**Effective hole mass and elastic constant C11 of crystals that contain copper: calculated values**

Listed below are 11 crystals that contain copper with their effective hole mass and elastic constant C11, calculated in VASP at the PBE level.

```
crystal     structure  hole mass (mₑ)  C11 (GPa)
AlInCu2S4       P-3m1             0.8         84
NbCu3S4         P-43m             0.8         91
AlInCu2Se4      P-3m1             0.6         64
Ca2GaCuSe4      I-42m             3.8         45
Cu4SO           P-43m             0.5         93
Sc3CuSe2S3      P-62m             1.4         68
Cu2O            Pn-3m             0.4        123
Al2CuAgS4         I-4             0.9         95
CuAgCl2           R3m             0.8         41
CuAgCl2          P3m1             0.8         40
CuAgBr2          P3m1             0.5         39
```

In the table, the effective hole mass of Ca2GaCuSe4 (3.8 mₑ) is the largest, and that of Cu2O (0.4 mₑ) the smallest. In this set, the effective hole mass does not follow the elastic constant C11 in any clear way. The 3 crystals that contain selenium have a mean effective hole mass of 1.9 mₑ, the others a mean of 0.7 mₑ.